# Distance to the site's neighbours and change in volume per atom of antimony-doped crystals that contain selenium

Below are 18 antimony-doped crystals that contain selenium with their distance to the site's neighbours and change in volume per atom, calculated with SevenNet-0 using SevenNet.

\begin{tabular}{lrrrr}
\hline
crystal & crystal structure & defect & mean distance to neighbours (Å) & change in volume (\%) \\
\hline
Mg2HgSeS2 & P3m1 & Sb-doped, cell of 24 atoms & 2.733 & 1.947 \\
Mg4CdTe4Se & R-3m & Sb-doped, cell of 30 atoms & 2.956 & -0.025 \\
Al4SeC2S & I-4 & Sb-doped, cell of 64 atoms & 2.645 & 0.274 \\
Mg2TeSe & Pmn2\_1 & Sb-doped, cell of 32 atoms & 2.766 & 0.360 \\
Zn2TeSe & P-4m2 & Sb-doped, cell of 32 atoms & 2.601 & -0.062 \\
Sn2SeS & R-3m & Sb-doped, cell of 28 atoms & 3.102 & 1.938 \\
Cd6Se5S & R3 & Sb-doped, cell of 24 atoms & 2.812 & 1.477 \\
MgCdSeS & P3m1 & Sb-doped, cell of 36 atoms & 2.763 & 1.584 \\
Bi2SeO2 & I4/mmm & Sb-doped, cell of 25 atoms & 3.600 & 1.740 \\
InMo3Se3 & P6\_3/m & Sb-doped, cell of 28 atoms & 2.837 & 1.334 \\
BeCdTeSe & P3m1 & Sb-doped, cell of 36 atoms & 2.585 & -0.040 \\
SnPb4Se5 & R-3m & Sb-doped, cell of 40 atoms & 3.148 & 0.659 \\
Na3PSe4 & P-42\_1c & Sb-doped, cell of 32 atoms & 2.535 & 1.573 \\
ZnCd2TeSeS & Pmm2 & Sb-doped, cell of 24 atoms & 2.700 & 3.135 \\
Zn6SeS5 & P3m1 & Sb-doped, cell of 48 atoms & 2.544 & 1.931 \\
Cd3TeSeS & P3m1 & Sb-doped, −1.5\% biaxial strain in the (0001) plane, cell of 24 atoms & 2.747 & 0.232 \\
Cd3TeSe2 & P3m1 & Sb-doped, cell of 24 atoms & 2.763 & 0.248 \\
Cd2TeSe & P3m1 & Sb-doped, cell of 36 atoms & 2.778 & 1.211 \\
\hline
\end{tabular}

In this set, the change in volume per atom and the distance to the site's neighbours seem to vary independently of each other. By change in volume per atom, Sb-doped ZnCd2TeSeS comes out on top with 3.135 % and Sb-doped Zn2TeSe at the bottom with −0.062 %.